# Calculated work function, density of states near the Fermi level and mean nearest-neighbour distance for films with (010) faces

The table lists the work function, density of states near the Fermi level and mean nearest-neighbour distance of 8 films with (010) faces, calculated with PBE+D3(BJ) in CP2K 2026.2.

```
crystal,crystal structure,film,work function (eV),DOS within 0.2 eV of the Fermi level (states/eV per atom),mean nearest-neighbour distance (Å)
Ba6SiGe3As2(010),–,"8 Å, As at the surface",3.13,0.817,2.9880
Al3Ag(010),C2/m,5.9 Å,4.46,0.607,2.7366
CuSn4(010),Ccce,12.1 Å,4.01,0.436,2.7564
Ba2SiGe(010),–,"8 Å, Si at the surface",3.05,0.886,2.9587
Ba6SiGe3Sb2(010),–,"8 Å, Sb at the surface",3.15,0.826,3.0284
Ba6SiGe3Pb2(010),–,"8 Å, Pb at the surface",3.03,0.920,3.0356
SiGeC(010),Imm2,6.8 Å,4.81,0.173,2.0056
Te(010),Pm-3m,11.4 Å,3.76,0.450,3.1221
```

At 3.1221 Å, Te(010) showed the largest mean nearest-neighbour distance of the table. SiGeC(010) showed the smallest mean nearest-neighbour distance, at 2.0056 Å. Work function and mean nearest-neighbour distance tended to move in opposite directions: where the work function was larger, the mean nearest-neighbour distance was mostly smaller. Te(010) was an exception when compared with Ba2SiGe(010). Its work function was larger, 3.76 eV against 3.05 eV, and yet its mean nearest-neighbour distance was larger, 3.1221 Å against 2.9587 Å.